Table of mean nearest-neighbour distance, elastic constant C11 and Young's modulus for elemental crystals

The table below lists the mean nearest-neighbour distance, elastic constant C11 and Young's modulus of 6 elemental crystals. All values were calculated with rVV10 in the unnamed code.

```
crystal      mean nearest-neighbour distance (Å)  C11 (GPa)  Young's modulus (GPa)
C (diamond)                                1.552    1040.00                   1093
C (R-3m)                                   1.426    1037.03                    273
Sc (fcc)                                   3.251      72.58                     62
Y (fcc)                                    3.571      60.32                     59
La (fcc)                                   3.749      40.13                     38
Ac (fcc)                                   4.019      37.31                     36
```

Sorted by elastic constant C11 or by Young's modulus, the crystals stand in the same sequence, with no exceptions. Although the elastic constant C11 of C (diamond) (1040.00 GPa) is close to that of C (R-3m) (1037.03 GPa), the two differ clearly in Young's modulus, with 1093 GPa and 273 GPa.